For 6 crystals of space group Cc, the minimum optical phonon frequency, shear modulus, band gap and density were calculated in GPAW with PBEsol, and the table collects the results.

\begin{tabular}{lrrrr}
\hline
crystal & min. optical phonon at Γ (cm⁻¹) & shear modulus (GPa) & band gap (eV) & density (g/cm³) \\
\hline
AlInO3 & 101.00 & 39 & 2.3 & 4.2 \\
Si3GeC2 & 134.35 & 116 & 0.0 & 3.8 \\
HfGeN2O & 97.63 & 30 & 3.3 & 5.7 \\
BaSeS & 54.69 & 12 & 0.9 & 4.5 \\
BaPCl & 59.23 & 12 & 0.5 & 3.8 \\
TiSiN2O & 143.13 & 44 & 2.5 & 2.8 \\
\hline
\end{tabular}

A higher minimum optical phonon frequency tended to go with a higher shear modulus. TiSiN2O and Si3GeC2 went against this. TiSiN2O had the higher minimum optical phonon frequency, 143.13 cm⁻¹ against 134.35 cm⁻¹, but its shear modulus, 44 GPa, was lower than the 116 GPa of Si3GeC2. For minimum optical phonon frequency, the extremes were TiSiN2O at 143.13 cm⁻¹ and BaSeS at 54.69 cm⁻¹. Across the table, the 3 crystals that contain oxygen had a mean minimum optical phonon frequency of 113.92 cm⁻¹, and the others one of 82.76 cm⁻¹.